## Maximum zone-centre phonon frequency without LO shift and Young's modulus in crystals that contain gallium

The following table gives maximum zone-centre phonon frequency without LO shift and Young's modulus for 10 crystals that contain gallium. Each value is a calculated one. The method is r2SCAN, and the program is the unnamed code.

```
crystal	structure	max. phonon at Γ, no LO shift (cm⁻¹)	Young's modulus (GPa)
Al3GaO6	R-3	742	317.33
AlGaInN3	Cm	706	241.53
ScGaO3	R3c	664	219.03
AlGa2InO6	P-3m1	704	214.33
ScGaCu2O4	P-3m1	753	145.93
YTiGa	P4/nmm	251	110.01
Ga4SbAs2P	P3m1	360	106.48
GaIn3Sb2P2	Cmm2	298	75.77
AlGaAg2Se4	I-4	349	47.45
Ga2Ag2TeSe3	Fmm2	256	47.32
```

The lowest maximum zone-centre phonon frequency without LO shift belongs to YTiGa (251 cm⁻¹). The highest belongs to ScGaCu2O4 (753 cm⁻¹). The Young's modulus and the maximum zone-centre phonon frequency without LO shift tend to rise together. A higher Young's modulus usually goes with a higher maximum zone-centre phonon frequency without LO shift. An exception is YTiGa. Its Young's modulus of 110.01 GPa is higher than the 47.45 GPa of AlGaAg2Se4. Its maximum zone-centre phonon frequency without LO shift of 251 cm⁻¹ is lower than the 349 cm⁻¹ of AlGaAg2Se4. A mean maximum zone-centre phonon frequency without LO shift of 716 cm⁻¹ holds for the 4 crystals that contain oxygen. The other crystals have a mean maximum zone-centre phonon frequency without LO shift of 370 cm⁻¹.